The table below lists the density and lattice parameter a of 8 crystals of space group I-4 that contain selenium, calculated with r2SCAN+SOC in the unnamed code. The column for mean atomic mass is derived from the chemical formulae rather than from the calculations.

| crystal | mean atomic mass (u) | density (g/cm³) | a (Å) |
|---|---|---|---|
| In2CuAgSe4 | 90 | 5.7 | 5.944 |
| MgCuAgSiSe4 | 67 | 4.8 | 5.772 |
| Cu2ZnSnSe4 | 78 | 5.6 | 5.699 |
| HfZnCu2Se4 | 86 | 6.2 | 5.669 |
| TlCu2BSe4 | 82 | 6.5 | 5.533 |
| InCu2BSe4 | 71 | 5.7 | 5.512 |
| GaCu2BSe4 | 65 | 5.6 | 5.433 |
| AlCu2BSe4 | 60 | 5.2 | 5.424 |

Of all entries, In2CuAgSe4 has the largest lattice parameter a and AlCu2BSe4 the smallest lattice parameter a, at 5.944 Å and 5.424 Å respectively. In the majority of cases, the crystals of larger lattice parameter a are also those of higher mean atomic mass. One departure from the trend concerns MgCuAgSiSe4 and TlCu2BSe4. With 5.772 Å against 5.533 Å, MgCuAgSiSe4 has the larger lattice parameter a, but its mean atomic mass (67 u) is lower than that of TlCu2BSe4 (82 u). The 4 crystals that contain boron have a mean lattice parameter a of 5.476 Å, compared with 5.771 Å for the remaining ones.